### Maximum zone-centre phonon frequency without LO shift, density, minimum direct gap and minimum optical phonon frequency for a set of crystals that contain cadmium

Calculations with PBE+D3(BJ) in the unnamed code were carried out for 13 crystals that contain cadmium. The table gives the resulting maximum zone-centre phonon frequency without LO shift, density, minimum direct gap and minimum optical phonon frequency.

| crystal | structure | max. phonon at Γ, no LO shift (cm⁻¹) | density (g/cm³) | minimum direct gap (eV) | min. optical phonon at Γ (cm⁻¹) |
|---|---|---|---|---|---|
| CdSnO2 | P4mm | 464.4 | 6.41 | 1.1 | 111.16 |
| CdCl2 | fluorite | 198.8 | 4.41 | 2.5 | 91.60 |
| CaCdCl4 | P2/m | 261.7 | 3.10 | 3.8 | 52.91 |
| CdCl2 | P-4m2 | 234.7 | 3.55 | 3.0 | 49.10 |
| MgCdI4 | C2/m | 230.7 | 5.16 | 2.5 | 46.64 |
| CaCdI4 | P2/m | 202.6 | 4.89 | 2.4 | 41.55 |
| ZnCd3Se4 | I-42m | 195.2 | 6.36 | 0.7 | 30.40 |
| ZnCdTeSe | Pmm2 | 186.3 | 6.25 | 0.5 | 29.59 |
| ZnCd3Te4 | P-43m | 167.3 | 5.76 | 0.8 | 29.58 |
| Cd2BrCl3 | P3m1 | 227.5 | 4.37 | 2.9 | 20.61 |
| CdPbTeSe | R3m | 176.4 | 6.19 | 1.0 | 16.19 |
| CdPbI4 | R-3m | 136.5 | 5.96 | 2.2 | 15.79 |
| CdPbI4 | P3m1 | 136.3 | 5.96 | 2.2 | 15.76 |

Crystals with a higher density tend to have a smaller minimum direct gap. CdSnO2 and ZnCdTeSe run against this tendency. CdSnO2 has the higher density of the two (6.41 g/cm³ against 6.25 g/cm³), yet its minimum direct gap is larger (1.1 eV against 0.5 eV).